The table lists the surface energy and density of states near the Fermi level of 11 films that contain molybdenum, all calculated with PBE in VASP.

```
crystal          crystal structure    film  surface energy (J/m²)  DOS within 0.2 eV of the Fermi level (states/eV per atom)
MoSi2(110)                  I4/mmm   9.1 Å                   2.15                                                       0.44
TaW2MoN4(11-20)               P3m1   4.3 Å                   2.40                                                       0.47
WMoSi2Ge2(100)                Cmmm   9.3 Å                   1.85                                                       0.56
FeMo2(001)                    Fmmm  19.3 Å                   2.91                                                       0.85
MoP(11-20)                 WC type   9.7 Å                   2.38                                                       0.90
Ni4ReMo(100)                  C2/m  15.3 Å                   2.46                                                       0.92
TaW2Mo2(110)                I4/mmm   6.8 Å                   3.08                                                       1.00
Nb2WMo2(101)                I4/mmm   9.4 Å                   3.11                                                       1.01
TiMo5(101)                  P4/mmm   6.0 Å                   3.08                                                       1.16
ReMo(10-10)                   R-3m   4.8 Å                   2.75                                                       1.22
WMo(100)                      Cmmm   7.9 Å                   3.66                                                       1.33
```

Of all entries, WMo(100) shows the highest surface energy and WMoSi2Ge2(100) the lowest surface energy. The density of states near the Fermi level and the surface energy tend to rise together: a higher density of states near the Fermi level usually comes with a higher surface energy. The tendency does not hold for ReMo(10-10) and TaW2Mo2(110). The density of states near the Fermi level of ReMo(10-10) is higher (1.22 states/eV per atom against 1.00 states/eV per atom), but its surface energy is lower (2.75 J/m² against 3.08 J/m²).